### A comparison of degree of spin polarisation near the Fermi level and basal-plane product of resistivity and mean free path for crystals of space group R-3m

Using PBE in VASP 6.6.1, the degree of spin polarisation near the Fermi level and basal-plane product of resistivity and mean free path were calculated for 11 crystals of space group R-3m, and these values make up the table below.

```
crystal  degree of spin polarisation (%)  basal-plane product of resistivity and mean free path (×10⁻¹⁶ Ω m²)
CoMo                                 8.3                                                                 4.15
TiAl2Co                             23.6                                                                 8.81
HfVGe2                              35.0                                                                18.05
Co2NiIr                             44.9                                                                 5.18
Co3Rh                               54.0                                                                 5.40
NiCu                                63.2                                                                 5.71
Co3Cu                               68.8                                                                 5.77
Co2NiCu                             68.9                                                                 5.52
FeCo2Ni                             69.9                                                                 6.47
FePd                                69.9                                                                 6.68
CoNi2Pt                             72.0                                                                 4.92
```

The basal-plane product of resistivity and mean free path ranges from 4.15 ×10⁻¹⁶ Ω m² for CoMo, which has the smallest basal-plane product of resistivity and mean free path, up to 18.05 ×10⁻¹⁶ Ω m² for HfVGe2, which has the largest basal-plane product of resistivity and mean free path. For these crystals, the basal-plane product of resistivity and mean free path and the degree of spin polarisation near the Fermi level vary without any clear connection to each other. A mean basal-plane product of resistivity and mean free path of 5.78 ×10⁻¹⁶ Ω m² is found for the 8 crystals that contain cobalt, against 10.15 ×10⁻¹⁶ Ω m² for all the others.